The following table contains calculated values of band gaps for 7 crystals that contain fluorine. The calculations were carried out in GPAW 26.7.0 with r2SCAN. A different method, PBEsol, had been used to relax the crystal structures before these calculations were made. The mean atomic mass in the table is not a result of the calculations. It follows directly from the formula.

```
crystal           mean atomic mass (u)  band gap (eV)
LiAsF6 (R-3)                      24.5           6.21
Li3AgF4 (R-3m)                    25.6           2.71
KNa2BiF6 (Fm-3m)                  40.8           3.79
LiLuF4 (P2/c)                     43.0           7.49
Sn2IF3 (Cmcm)                     70.2           2.61
SrClF (P4/nmm)                    47.4           6.49
Na4BrF3 (Pm-3m)                   28.6           5.90
```

The largest band gap in the table is found for LiLuF4 (7.49 eV), and the smallest band gap for Sn2IF3 (2.61 eV). A clear link between band gap and mean atomic mass is not apparent in this set of crystals.